Effective electron mass and formation energy of crystals that contain oxygen

Here we have 11 crystals that contain oxygen, and for each one the effective electron mass and formation energy were calculated with PBEsol, using GPAW.

```
crystal     structure  electron mass (mₑ)  formation energy (eV/atom)
BaSrZr2O6        Imm2                0.65                       -3.38
La2MgTiO6      P2_1/c                2.03                       -3.34
Ba2SrTi3O9       Amm2                0.65                       -3.20
CaZrTa2O8          C2                1.15                       -3.12
Sc2HfGeO7          Cm                1.51                       -3.01
BaZr2PbO6          Cm                0.67                       -2.96
BaSrZrGeO6      F-43m                0.43                       -2.87
HfGe2SnO8         I-4                0.28                       -2.15
Mg2CdO3          Immm                0.26                       -2.13
MgZnCd2O4        P3m1                0.10                       -1.49
KCuH2O2            Pm                0.61                       -0.92
```

Looking across the table, a larger effective electron mass tends to come with a lower formation energy. The tendency does not hold for every pair. Sc2HfGeO7 has the larger effective electron mass (1.51 mₑ against 0.65 mₑ for BaSrZr2O6), yet its formation energy of -3.01 eV/atom is higher than that of BaSrZr2O6, at -3.38 eV/atom. If you run down the column, La2MgTiO6 has the largest effective electron mass at 2.03 mₑ, and MgZnCd2O4 has the smallest at 0.10 mₑ.